**Calculated surface energy and mean nearest-neighbour distance of films that contain oxygen**

Each row is one of 8 films that contain oxygen. The columns give the surface energy and mean nearest-neighbour distance. These were calculated in LAMMPS 22 Jul 2025 with rigid-ion Morse.

```
crystal        crystal structure    film  surface energy (J/m²)  mean nearest-neighbour distance (Å)
MgZn4O5(100)                 I-4   7.2 Å                  2.021                                 1.94
SnSiO4(100)               Pmn2_1   7.5 Å                  1.939                                 1.74
SnO2(010)                   Pbcn   8.7 Å                  1.936                                 1.98
SiO2(110)                 rutile  12.0 Å                  1.817                                 1.71
ZrTiO4(100)                 Pmma   9.7 Å                  1.700                                 1.95
MgZnO2(11-20)                R3m   9.7 Å                  1.277                                 1.94
Sc2Si2O7(110)               C2/m  10.3 Å                  1.154                                 1.69
CaO(001)               rock salt  19.4 Å                  0.814                                 2.39
```

There is no clear link between the mean nearest-neighbour distance and the surface energy here. SiO2(110) and Sc2Si2O7(110) are close in mean nearest-neighbour distance (1.71 Å and 1.69 Å). They are far apart in surface energy (1.817 J/m² and 1.154 J/m²).